Calculations with VASP 6.6.1 at the PBE level furnish the density, mean nearest-neighbour distance and formation energy of the 10 crystals that contain germanium collected in the following table. The mean atomic mass depends only on the formula and is therefore not a calculated quantity.

```
crystal,structure,density (g/cm³),mean atomic mass (u),mean nearest-neighbour distance (Å),formation energy (eV/atom)
Ti2GeC,P6_3/mmc,5.6,45.09,2.2837,-0.8480
HfSi2Ge2C,P3m1,6.5,65.32,2.2234,0.1809
GeSn3O4,P4/mmm,6.3,61.59,2.3872,-0.7846
GeSn,Pmma,5.3,95.67,2.6352,0.0597
SrHfRu2Ge2,Pmn2_1,8.7,102.25,2.6110,-0.3613
Lu2SiGeO7,Pm,6.6,51.15,1.7726,-2.9327
Ge3Sn3N8,R-3m,6.8,49.01,1.9990,0.2342
WGeO5,Pmc2_1,5.4,48.07,1.8054,-1.7558
Sc3Ge2BiTe4Se4,Pmm2,5.5,93.96,2.7714,-0.7535
MoSiGe,P2_1/m,7.2,65.55,2.5510,-0.3055
```

On the whole, crystals with a larger mean nearest-neighbour distance also have a higher mean atomic mass, though the tendency is not without exceptions. Compare Ti2GeC with Lu2SiGeO7: the mean nearest-neighbour distance is larger for Ti2GeC (2.2837 Å, against 1.7726 Å), whereas the mean atomic mass is lower (45.09 u, against 51.15 u). No crystal in the table exceeds Sc3Ge2BiTe4Se4 in mean nearest-neighbour distance (2.7714 Å), and none falls below Lu2SiGeO7 (1.7726 Å). Whether each of these crystals can be prepared is not something these calculations can establish, and a number of them exist only in theory.